Table of net spin moment per atom and work function for sheets that contain tellurium

The following 7 sheets that contain tellurium were calculated with PBEsol. The program was GPAW 26.7.0. The table shows their net spin moment per atom and work function.

| crystal | net moment per atom (μB) | work function (eV) |
|---|---|---|
| LaCeTe6 | 0.1 | 4.75 |
| MnTe | 0.7 | 4.19 |
| TiVTe4 | 0.2 | 4.77 |
| CrPbTe3 | 0.6 | 4.84 |
| TaCrTe4 | 0.4 | 4.63 |
| CoBi2Te4 | 0.1 | 4.14 |
| HfVTe4 | 0.2 | 4.83 |

The crystals CrPbTe3 and HfVTe4 have almost equal work function (4.84 eV and 4.83 eV). Yet their net spin moment per atom is clearly different (0.6 μB and 0.2 μB). Knowing the work function of a crystal in this table does not tell us much about its net spin moment per atom.